Calculated distance to the site's neighbours and change in volume per atom across point defects in crystals that contain platinum

Calculations with revTPSS in VASP 6.6.1 supply the distance to the site's neighbours and change in volume per atom of 11 point defects in crystals that contain platinum, which the following table sets side by side.

```
crystal,crystal structure,defect,mean distance to neighbours (Å),change in volume (%)
In2Pt,antifluorite,25% Mg,2.7469,-1.43
PdPt3Si2,C222,"Au-doped, cell of 24 atoms",2.7208,1.02
Ni3PtSi4,R3,25% Al,2.6333,0.64
Ni7Pt,Fm-3m,14.3% Au,2.5580,7.02
CaPtB2O6,R-3,25% Si,1.6463,3.08
Hf2PtIrSi2,Pmc2_1,"Au-doped, cell of 24 atoms",2.5365,0.55
PtSi,Pnma,25% Sb,2.7990,9.43
Al6Cu2Pt,P-3m1,16.7% Si,2.4691,-2.12
SrPt2,cubic Laves,"Ba-doped, cell of 24 atoms",3.2885,0.68
PtRu2,R32,25% Ni,2.6575,-2.48
ZrPtGe,half-Heusler,"Ir-doped, cell of 24 atoms",2.6367,0.03
```

The distance to the site's neighbours and the change in volume per atom show no clear relation in this table. Between PtRu2 with 25% Ni, at -2.48 %, and PtSi with 25% Sb, at 9.43 %, lie the changes in volume per atom of all the other crystals. In2Pt with 25% Mg and PtSi with 25% Sb have nearly the same distance to the site's neighbours, 2.7469 Å and 2.7990 Å, but clearly different changes in volume per atom, -1.43 % and 9.43 %.